# Effective hole mass and band gap for a set of crystals that contain aluminium

This table gives calculated values of the effective hole mass and band gap for 9 crystals that contain aluminium. The calculations used PBEsol+D3(BJ) as implemented in GPAW 26.7.0. The geometries come from an earlier relaxation with PBEsol. The mean atomic mass follows from the formula alone and does not come from the calculations.

```
crystal         structure  mean atomic mass (u)  hole mass (mₑ)  band gap (eV)
Al4In6SbAs8P           P1                  77.4           0.092            0.4
AlGa2In2P5             Cm                  55.1           0.219            1.4
Al2BAs2P             P3m1                  40.9           0.244            0.6
Al2InP3              P3m1                  43.6           0.297            1.2
AlP           zinc blende                  29.0           0.342            1.5
Al3P2N             Cmc2_1                  26.2           0.599            1.8
AlN              wurtzite                  20.5           0.677            4.1
AlGa2InO6              R3                  37.7           1.600            2.7
AlCuCl4             P-42c                  38.7           2.492            2.6
```

Among these crystals, the effective hole mass is largest for AlCuCl4 and smallest for Al4In6SbAs8P, at 2.492 mₑ and 0.092 mₑ respectively. There is a tendency for a larger band gap to go with a larger effective hole mass. The trend does not hold everywhere. Compared with AlCuCl4, AlN has a larger band gap (4.1 eV against 2.6 eV), but its effective hole mass is smaller (0.677 mₑ against 2.492 mₑ). The 6 crystals that contain phosphorus have a mean effective hole mass of 0.299 mₑ, compared with 1.590 mₑ for the others.